**Survey of density, volume per atom and formation energy in crystals that contain lead**

The table lists the density, volume per atom and formation energy of 11 crystals that contain lead, calculated with PBEsol in GPAW 26.7.0. The mean atomic mass follows directly from each formula and is not a calculated quantity.

```
crystal	density (g/cm³)	volume per atom (Å³)	mean atomic mass (u)	formation energy (eV/atom)
BaSrPb4 (P2_1/m)	8.30	35.132	175.6	-0.4551
Li2Pb5 (P4/mbm)	9.55	26.077	150.0	-0.1346
HgPbTeS (P3m1)	7.21	32.693	141.9	-0.2467
ZnPb (WC type)	9.58	23.612	136.3	0.2348
CdSn2Pb3Se6 (Cmmm)	7.50	26.660	120.4	-0.4782
SnPb5S6 (C2/m)	7.39	25.222	112.3	-0.5371
SnPbSeS (I-4m2)	6.97	26.014	109.2	-0.4845
GeSnPb3C3 (Cm)	8.65	20.377	106.1	1.1148
HfPbO3 (cubic perovskite)	10.26	14.042	86.7	-2.5224
ZrTi2PbS6 (P4/mmm)	5.01	19.431	58.7	-0.8656
CdPbH3F3 (Pmmm)	4.41	17.861	47.5	-0.7328
```

Where the volume per atom is larger, the mean atomic mass is mostly higher too. SnPbSeS and ZnPb depart from this. SnPbSeS has the larger volume per atom (26.014 Å³ against 23.612 Å³), yet its mean atomic mass is lower (109.2 u against 136.3 u). The volume per atom ranges from 14.042 Å³ for HfPbO3 to 35.132 Å³ for BaSrPb4.